### Calculated work function and density of states near the Fermi level for films with (11-20) faces

The work function and density of states near the Fermi level of 13 films with (11-20) faces were calculated with PBEsol in GPAW and are gathered in the table that follows. Atomic positions and cells were taken from a prior relaxation with PBE.

```
crystal         crystal structure                    film  work function (eV)  DOS within 0.2 eV of the Fermi level (states/eV per atom)
Be(11-20)                     hcp                  10.2 Å                3.04                                                      0.078
PbBi2Sb(11-20)                  –  9 Å, Pb at the surface                3.76                                                      0.611
TaVC(11-20)                  P3m1                   4.5 Å                3.78                                                      0.927
CoCu(11-20)               WC type                   7.5 Å                3.95                                                      1.116
AlCu(11-20)               WC type                   9.8 Å                4.12                                                      0.297
AlCo(11-20)                  R-3m                   8.1 Å                4.19                                                      0.937
Al(11-20)                     hcp                   4.3 Å                4.20                                                      0.441
YGa2(11-20)                P6/mmm                   6.3 Å                4.24                                                      0.824
CuAuSn2(11-20)              P-3m1                   4.3 Å                4.48                                                      0.505
TaN(11-20)                      –  9 Å, Ta at the surface                4.49                                                      0.530
PdRuSi4(11-20)               R-3m                   6.1 Å                4.76                                                      0.443
CoPt(11-20)                  R-3m                   6.8 Å                4.90                                                      1.355
Cu2TeSe(11-20)              P-6m2                  10.1 Å                4.99                                                      0.608
```

Whatever the work function, the density of states near the Fermi level varies without any evident dependence on it in this set. The density of states near the Fermi level ranges from 0.078 states/eV per atom for Be(11-20) to 1.355 states/eV per atom for CoPt(11-20).